Using rVV10 in the unnamed code, we calculate the distance to the site's neighbours and change in volume per atom for each of 12 silver-doped crystals. The table shows the values.

| crystal | crystal structure | defect | mean distance to neighbours (Å) | change in volume (%) |
|---|---|---|---|---|
| CoH2O2 | C2/m | Ag-doped, cell of 30 atoms | 2.457 | 3.987 |
| WS2 | P6_3/mmc | Ag-doped, cell of 24 atoms | 2.576 | 2.420 |
| MoTe2 | P6_3/mmc | Ag-doped, cell of 24 atoms | 2.970 | 2.392 |
| MoO3 | P2_1/m | Ag-doped, cell of 32 atoms | 2.059 | 1.201 |
| Zn2In2S5 | R3m | Ag-doped, cell of 36 atoms | 2.507 | 0.811 |
| GaSe | P-6m2 | Ag-doped, cell of 32 atoms | 2.569 | -0.144 |
| As2Te3 | R-3m | Ag-doped, cell of 35 atoms | 2.831 | -1.030 |
| ZrS2 | CdI2 type | Ag-doped, cell of 27 atoms | 2.625 | -1.296 |
| SnSe2 | CdI2 type | Ag-doped, cell of 27 atoms | 2.818 | -1.613 |
| SnS2 | P6_3mc | Ag-doped, cell of 24 atoms | 2.582 | -1.635 |
| Sb2Te3 | R-3m | Ag-doped, cell of 35 atoms | 3.063 | -1.652 |
| GeBi2Te4 | R-3m | Ag-doped, cell of 28 atoms | 3.087 | -2.946 |

Ag-doped GeBi2Te4 has the largest distance to the site's neighbours in the table, 3.087 Å, and Ag-doped MoO3 has the smallest distance to the site's neighbours, 2.059 Å. We see change in volume per atom and distance to the site's neighbours move in opposite directions in most rows: a crystal with a larger change in volume per atom usually has a smaller distance to the site's neighbours. The tendency does not hold for Ag-doped MoTe2 and Ag-doped SnS2. Although Ag-doped MoTe2 has the larger change in volume per atom of the two, 2.392 % against -1.635 %, its distance to the site's neighbours of 2.970 Å is larger than the 2.582 Å of Ag-doped SnS2. Among the crystals that contain tellurium, 4 in all, the mean distance to the site's neighbours is 2.988 Å. For the rest it is 2.524 Å.